For 15 phosphorus-doped crystals, the change in volume per atom and distance to the site's neighbours were calculated with PBEsol. The calculations were run in the unnamed code, and the results are collected in the table below.

| crystal | crystal structure | defect | change in volume (%) | mean distance to neighbours (Å) |
|---|---|---|---|---|
| Nb3Te | Pm-3n | P-doped, cell of 32 atoms | -1.5 | 2.8385 |
| HgTe | zinc blende | P-doped, cell of 32 atoms | 0.1 | 2.7275 |
| Si5Ge6Pb | P3m1 | P-doped, cell of 36 atoms | -0.3 | 2.5212 |
| AlAs | zinc blende | P-doped, cell of 54 atoms | 0.2 | 2.5030 |
| V5S4 | I4/m | P-doped, cell of 27 atoms | 0.2 | 2.3927 |
| Si3Ge3SnC | Pmm2 | P-doped, cell of 32 atoms | 3.4 | 2.3776 |
| Mg2ZnCdO4 | P3m1 | P-doped, cell of 32 atoms | 3.2 | 2.3035 |
| SnO2 | Pbcn | P-doped, cell of 24 atoms | 7.8 | 2.1892 |
| CoPtO2 | R-3m | P-doped, cell of 28 atoms | 3.3 | 2.0523 |
| SrCaRu2O6 | Amm2 | P-doped, cell of 30 atoms | 4.8 | 2.0346 |
| RuB2 | Pmmn | P-doped, cell of 24 atoms | 3.7 | 2.0337 |
| ScB2 | P6/mmm | P-doped, cell of 24 atoms | 2.5 | 1.9345 |
| AlB2 | P6/mmm | P-doped, cell of 72 atoms | 2.4 | 1.8621 |
| VSiC2 | P3m1 | P-doped, cell of 48 atoms | -0.4 | 1.8273 |
| SrTiO3 | cubic perovskite | P-doped, cell of 40 atoms | -2.4 | 1.7588 |

The change in volume per atom and the distance to the site's neighbours appear to vary independently of each other within this set. The change in volume per atom ranges from -2.4 % for P-doped SrTiO3 to 7.8 % for P-doped SnO2.